Table entries give the density and formation energy for 10 crystals that contain carbon. These values come from rev-vdW-DF2 calculations carried out in VASP 6.6.1.

```
crystal,structure,density (g/cm³),formation energy (eV/atom)
TiTaNbC3,P-3m1,9.10,-0.76
SnPbCO,R3m,7.66,0.04
GeSn3C4,Pmm2,6.30,0.73
V2Ge2SnC,P3m1,6.12,0.38
GeSnC,P-3m1,6.03,0.60
TaSi4SnC4,R3m,5.97,0.01
CrBC,R-3m,5.39,0.30
AuC2N3,Cmcm,5.21,0.38
Si3Sn2C,P3m1,4.37,0.37
CO,P2_13,1.10,-0.38
```

The density ranges from 1.10 g/cm³ for CO to 9.10 g/cm³ for TiTaNbC3. The formation energy and the density appear to vary independently of each other within this set.